Table of gap between filled and empty levels, outward shift of the neighbours and maximum atomic spin moment for point defects in crystals that contain nitrogen

The gap between filled and empty levels, outward shift of the neighbours and maximum atomic spin moment given here for 6 point defects in crystals that contain nitrogen come from PBE calculations in VASP.

```
crystal    crystal structure                                               defect  gap between filled and empty levels (eV)  mean outward shift of neighbours (Å)  max. spin moment of an atom (μB)
YAl2GaN4               P-42m                          Y vacancy, cell of 31 atoms                                     0.650                                   0.0                               0.4
Si5GeN8                  I-4  N vacancy (next to 1 Ge and 2 Si), cell of 27 atoms                                     0.276                                  -0.1                               0.2
GaAlN2                  P3m1                         Ga vacancy, cell of 35 atoms                                     0.220                                   0.2                               0.4
Ga3InN4                   Pm           Ga vacancy (site 3 of 3), cell of 31 atoms                                     0.137                                   0.3                               0.4
ZnAl6SnN8                 Pm            N vacancy (site 4 of 6), cell of 31 atoms                                     0.071                                   0.0                               0.1
Si3Ge3N8                  Pm            N vacancy (site 2 of 8), cell of 27 atoms                                     0.000                                  -0.1                               0.1
```

A larger gap between filled and empty levels tends to go with a larger maximum atomic spin moment. Against this, the N vacancy in Si5GeN8 has a larger gap between filled and empty levels than the Ga vacancy in Ga3InN4 (0.276 eV against 0.137 eV) but a smaller maximum atomic spin moment (0.2 μB against 0.4 μB). Averaged over the 3 crystals that contain gallium, the gap between filled and empty levels is 0.336 eV. Over the others it is 0.116 eV. The Y vacancy in YAl2GaN4 has the largest gap between filled and empty levels in the table (0.650 eV), the N vacancy in Si3Ge3N8 the smallest gap between filled and empty levels (0.000 eV).